### Table of longitudinal speed of sound and mean nearest-neighbour distance for crystals that contain germanium

I ran SevenNet-l3i5 calculations in SevenNet for 10 crystals that contain germanium, and the table gives the longitudinal speed of sound and mean nearest-neighbour distance that came out of them.

<table>
<tr><th>crystal</th><th>structure</th><th>longitudinal speed of sound (km/s)</th><th>mean nearest-neighbour distance (Å)</th></tr>
<tr><td>SiGe5</td><td>P2/m</td><td>4.88</td><td>2.4436</td></tr>
<tr><td>Ni8Si7Ge</td><td>R3</td><td>5.69</td><td>2.3686</td></tr>
<tr><td>MgGeAs2</td><td>Pna2_1</td><td>4.41</td><td>2.5022</td></tr>
<tr><td>SiGeSn2O8</td><td>Pm</td><td>7.58</td><td>1.9178</td></tr>
<tr><td>Si3Ge7</td><td>Imm2</td><td>5.28</td><td>2.4182</td></tr>
<tr><td>GeC3O8</td><td>C2</td><td>6.97</td><td>1.4144</td></tr>
<tr><td>HfSi5Ge6</td><td>Cm</td><td>4.52</td><td>2.4278</td></tr>
<tr><td>Si2Ge3Sn</td><td>Pmn2_1</td><td>4.82</td><td>2.4455</td></tr>
<tr><td>MgGeN2</td><td>P3m1</td><td>7.27</td><td>1.8907</td></tr>
<tr><td>Zr3Ge3N8</td><td>C2</td><td>6.33</td><td>1.9080</td></tr>
</table>

On the whole, the longitudinal speed of sound is lower where the mean nearest-neighbour distance is larger, though not in every case. Compare SiGeSn2O8 with GeC3O8. Although SiGeSn2O8 has the larger mean nearest-neighbour distance, 1.9178 Å against 1.4144 Å, its longitudinal speed of sound of 7.58 km/s is higher than that of GeC3O8, 6.97 km/s. Of all the crystals here, MgGeAs2 has the largest mean nearest-neighbour distance (2.5022 Å), while GeC3O8 has the smallest (1.4144 Å).